In the table that follows, 11 crystals that contain iron are listed together with their Young's modulus, volume per atom and maximum zone-centre phonon frequency without LO shift, as calculated with PET-OMat-S in UPET 0.3.1.

<table>
<tr><th>crystal</th><th>structure</th><th>Young's modulus (GPa)</th><th>volume per atom (Å³)</th><th>max. phonon at Γ, no LO shift (cm⁻¹)</th></tr>
<tr><td>AlFeO3</td><td>R32</td><td>275.12</td><td>9.640</td><td>666.46</td></tr>
<tr><td>CrFeCo2P2</td><td>P-62m</td><td>270.65</td><td>11.057</td><td>439.15</td></tr>
<tr><td>La2AlFeO6</td><td>P4/mmm</td><td>254.41</td><td>11.325</td><td>680.34</td></tr>
<tr><td>TaMnFe</td><td>Amm2</td><td>212.13</td><td>12.879</td><td>330.89</td></tr>
<tr><td>FeNi4Pd2Pt</td><td>Pmm2</td><td>203.88</td><td>12.753</td><td>262.97</td></tr>
<tr><td>Zr2FeRuSe2</td><td>R3m</td><td>178.59</td><td>17.822</td><td>256.31</td></tr>
<tr><td>FeNiPdPt</td><td>Cmmm</td><td>168.05</td><td>13.634</td><td>220.46</td></tr>
<tr><td>Fe3Co2Ni</td><td>Cmmm</td><td>152.67</td><td>11.447</td><td>272.87</td></tr>
<tr><td>MnFe2Co</td><td>Pmmm</td><td>152.11</td><td>11.181</td><td>244.35</td></tr>
<tr><td>Mn3FeNiPd3</td><td>Imm2</td><td>139.38</td><td>14.124</td><td>238.24</td></tr>
<tr><td>Fe2CoNi</td><td>R-3m</td><td>130.97</td><td>11.244</td><td>289.24</td></tr>
</table>

Crystals with a higher Young's modulus tend to have a higher maximum zone-centre phonon frequency without LO shift as well. An exception is provided by FeNiPdPt and Fe2CoNi. The Young's modulus is higher for FeNiPdPt, at 168.05 GPa compared with 130.97 GPa, yet the maximum zone-centre phonon frequency without LO shift of FeNiPdPt is lower, at 220.46 cm⁻¹ compared with 289.24 cm⁻¹. When the 5 crystals that contain nickel are taken separately, their Young's moduli average 158.99 GPa. The other crystals average 223.84 GPa. A nearly equal Young's modulus is found for AlFeO3 (275.12 GPa) and CrFeCo2P2 (270.65 GPa), whereas the maximum zone-centre phonon frequency without LO shift is 666.46 cm⁻¹ for the former and 439.15 cm⁻¹ for the latter. The Young's modulus ranges from 130.97 GPa for Fe2CoNi to 275.12 GPa for AlFeO3. The calculations do not establish that every one of these crystals can be made, and a number of them exist only on paper.